# Crystals that contain yttrium: volume per atom and transverse speed of sound

Calculations with PBEsol in VASP 6.6.1 gave volume per atom and transverse speed of sound for 10 crystals that contain yttrium. The results are listed below.

| crystal | volume per atom (Å³) | transverse speed of sound (km/s) |
|---|---|---|
| YInSi2O7 (C2) | 12.5 | 3.615 |
| Y2ScAlN4 (Cmmm) | 12.4 | 4.849 |
| Y3MgTl2 (P-3m1) | 25.9 | 1.981 |
| YScIn2N4 (P2/m) | 12.6 | 3.772 |
| YPtP (half-Heusler) | 20.1 | 1.566 |
| Y2ScInN4 (C2/m) | 13.1 | 4.175 |
| Y2AlGaO6 (P-6m2) | 12.0 | 3.945 |
| YRh3B (Pm-3m) | 14.3 | 3.197 |
| YGa (Cmcm) | 23.2 | 2.832 |
| Y4Se3S (Pm-3m) | 22.4 | 2.538 |

The transverse speed of sound is highest for Y2ScAlN4 (4.849 km/s) and lowest for YPtP (1.566 km/s). Sorted by volume per atom, the crystals show a mostly falling transverse speed of sound. A crystal with a larger volume per atom usually has a lower transverse speed of sound. Y2ScInN4 and YInSi2O7 break the trend. The volume per atom is larger for Y2ScInN4 (13.1 Å³) than for YInSi2O7 (12.5 Å³). The transverse speed of sound is higher for Y2ScInN4 (4.175 km/s) than for YInSi2O7 (3.615 km/s). A further exception follows. YGa has a larger volume per atom than YPtP (23.2 Å³ against 20.1 Å³). Its transverse speed of sound is higher (2.832 km/s against 1.566 km/s). Split the table by whether the crystals contain scandium. The 3 that do have a mean transverse speed of sound of 4.265 km/s. The others have a mean of 2.811 km/s.